**Formation energy, density and maximum atomic spin moment of crystals of space group I4/mmm**

The table below lists the formation energy, density and maximum atomic spin moment of 6 crystals of space group I4/mmm, calculated with PBE in Quantum ESPRESSO 7.5.

```
crystal,formation energy (eV/atom),density (g/cm³),max. spin moment of an atom (μB)
MnNi4Cu3,0.007,8.69,3.3
MnNi2,0.001,8.11,3.3
Ba3Ru2O7,-1.915,6.81,1.1
CaMnSb2,-0.407,5.56,3.5
CsMn2B2,0.179,4.47,1.9
K3Mn2Cl7,-1.575,2.40,4.3
```

CsMn2B2 came out with the highest formation energy, 0.179 eV/atom, while Ba3Ru2O7 had the lowest formation energy, -1.915 eV/atom. No clear trend linked the density to the formation energy in this set of crystals.